Each row of the table below is one of 10 films that contain iron. The columns give the density of states near the Fermi level and net spin moment per atom, which we calculated with PBEsol in GPAW 26.7.0.

```
crystal       crystal structure                    film  DOS within 0.2 eV of the Fermi level (states/eV per atom)  net moment per atom (μB)
Be2Fe(10-10)           P6_3/mmc                   7.2 Å                                                       0.47                       0.6
TiFeCo2(110)                  –  8 Å, Ti at the surface                                                       0.76                       1.1
FeCo3(11-20)              P-6m2                   7.4 Å                                                       0.85                       1.9
MnFeNi2(001)                  –  8 Å, Mn at the surface                                                       0.91                       1.9
Fe2As(100)               P4/nmm                   7.1 Å                                                       1.06                       1.5
Fe2CoNi(100)              I-4m2                   3.5 Å                                                       1.12                       2.1
FeNi(100)                  Pmmn                   5.0 Å                                                       1.21                       1.8
MnFe2Co(110)               P4mm                   5.9 Å                                                       1.32                       2.1
Fe3Mo(0001)            P6_3/mmc                   6.1 Å                                                       1.37                       0.8
FeNi5(110)                 Pmmm                   6.0 Å                                                       1.41                       1.0
```

Averaged over the 4 crystals that contain cobalt, the net spin moment per atom was 1.8 μB. Averaged over the others, it was 1.3 μB. We looked for a trend between the net spin moment per atom and the density of states near the Fermi level and did not find one in this table.